For 14 crystals of three elements, the effective electron mass, effective hole mass and density given below were calculated with SCAN using GPAW 26.7.0.

| crystal | electron mass (mₑ) | hole mass (mₑ) | density (g/cm³) |
|---|---|---|---|
| KZnSb (P-6m2) | 0.052 | 0.112 | 4.08 |
| Al3AsP2 (P3m1) | 0.323 | 0.331 | 2.84 |
| NaNbN2 (R-3m) | 0.633 | 0.352 | 5.04 |
| ZnBeS2 (P-4m2) | 0.404 | 0.454 | 3.42 |
| ZrSO (half-Heusler) | 0.533 | 0.551 | 4.88 |
| LiGaS2 (R-3m) | 0.449 | 0.579 | 3.55 |
| TiCoBi (half-Heusler) | 1.915 | 0.594 | 9.98 |
| NaGaS2 (I-42d) | 0.306 | 0.677 | 2.85 |
| K3SeF (Pm-3m) | 0.314 | 0.919 | 2.75 |
| VFeP (half-Heusler) | 0.468 | 0.964 | 6.13 |
| VFeBi (half-Heusler) | 0.647 | 1.029 | 10.45 |
| K3SF (Pm-3m) | 0.349 | 1.087 | 2.25 |
| CsTlI2 (P-3m1) | 0.407 | 1.211 | 4.90 |
| GeC3O8 (C2) | 0.883 | 2.081 | 3.74 |

A higher density tends to go with a larger effective electron mass, although not in every case. KZnSb has a higher density than K3SF (4.08 g/cm³ against 2.25 g/cm³), yet its effective electron mass is smaller, at 0.052 mₑ against 0.349 mₑ. Among the crystals listed, VFeBi has the highest density, at 10.45 g/cm³, and K3SF the lowest density, at 2.25 g/cm³. Averaged over the 3 crystals that contain potassium, the density is 3.03 g/cm³, compared with 5.25 g/cm³ for the remaining entries.